## Results for point defects in crystals that contain carbon: density of states near the Fermi level, distance to the site's neighbours and change in volume per atom

The following table summarises density of states near the Fermi level, distance to the site's neighbours and change in volume per atom for 9 point defects in crystals that contain carbon. The values were computed in VASP 6.6.1 at the LAK level.

| crystal | crystal structure | defect | DOS within 0.4 eV of the Fermi level (states/eV per atom) | mean distance to neighbours (Å) | change in volume (%) |
|---|---|---|---|---|---|
| NbC | rock salt | 25% Cl | 0.312 | 2.433 | 13.34 |
| Ti3AlC2 | P6_3/mmc | 16.7% Nb | 0.317 | 2.178 | 1.08 |
| SiC | Cm | B-doped, cell of 30 atoms | 0.042 | 1.915 | 0.68 |
| Si5Ge2C3 | I-4m2 | 16.7% N | 0.121 | 1.990 | -0.24 |
| TiNb2C3 | P-3m1 | 16.7% N | 0.370 | 2.285 | -0.42 |
| Si3C | P3m1 | O-doped, cell of 36 atoms | 0.109 | 2.160 | -0.93 |
| TaNbC | P3m1 | 11.1% V | 0.280 | 2.131 | -1.20 |
| Zr2CS | P6_3/mmc | 25% Hf | 0.232 | 2.296 | -1.28 |
| Zr2Hf3C5 | R-3m | 20% N | 0.139 | 2.368 | -1.39 |

No consistent tendency linking the density of states near the Fermi level to the change in volume per atom is observed in the table.